## Table: Young's modulus, band gap and elastic constant C12 for crystals with the zinc-blende structure

Here are the calculated Young's modulus, band gap and elastic constant C12 for 7 crystals with the zinc-blende structure, obtained with PBE+rVV10L in VASP 6.6.1.

```
crystal,Young's modulus (GPa),band gap (eV),C12 (GPa)
InSb,49.6,0.00,30.9
InAs,63.8,0.00,40.5
GaSb,70.4,0.00,34.2
GaAs,100.2,0.23,45.0
GaP,126.4,1.56,55.6
SnC,205.2,0.61,93.7
GaN,258.0,1.56,135.7
```

Of the crystals in the table, GaN has the highest elastic constant C12, 135.7 GPa, and InSb the lowest elastic constant C12, 30.9 GPa. On the whole, the Young's modulus is higher where the elastic constant C12 is higher.

InAs and GaSb go against this. The elastic constant C12 of InAs is higher (40.5 GPa against 34.2 GPa), but its Young's modulus is lower (63.8 GPa against 70.4 GPa). With one element replaced by the next down its group, the elastic constant C12 falls throughout: GaN 135.7 GPa, GaP 55.6 GPa, GaAs 45.0 GPa, GaSb 34.2 GPa.